Here we collect 12 crystals that contain lanthanum. For each one the table gives the Young's modulus, elastic constant C12 and elastic constant C11, calculated with MACE-MPA-0 using MACE 0.3.16.

\begin{tabular}{lrrrr}
\hline
crystal & structure & Young's modulus (GPa) & C12 (GPa) & C11 (GPa) \\
\hline
LaCeCl6 & P-6 & 47.21 & 19 & 50.9 \\
LaScIn2O6 & P-6m2 & 48.32 & 170 & 176.8 \\
La4Sn3 & I-43d & 58.46 & 15 & 82.3 \\
LaNO4 & I4\_1/amd & 58.74 & 29 & 123.6 \\
La4InTe3 & I4/mmm & 59.45 & 10 & 122.3 \\
La5ScO9 & R3 & 79.06 & 88 & 155.9 \\
LaEuAl6Ru4 & P6/mmm & 110.28 & 79 & 139.6 \\
LaFe2As2 & I4/mmm & 115.88 & 81 & 204.2 \\
LaZn2SbO6 & R-3 & 122.37 & 105 & 222.7 \\
LaMgPO & R-3m & 124.45 & 64 & 138.1 \\
LaYGa2O6 & Fm-3m & 248.23 & 126 & 315.9 \\
La2AlGaO6 & P4/mmm & 274.82 & 133 & 323.2 \\
\hline
\end{tabular}

La2AlGaO6 comes out on top in Young's modulus, at 274.82 GPa, while LaCeCl6 sits at the bottom with 47.21 GPa. If you compare pairs of crystals, the one with the higher Young's modulus mostly also has the higher elastic constant C11. Not every pair follows this. For La4InTe3 the Young's modulus is 59.45 GPa and the elastic constant C11 is 122.3 GPa. For LaScIn2O6 they are 48.32 GPa and 176.8 GPa. So the higher Young's modulus here comes with the lower elastic constant C11.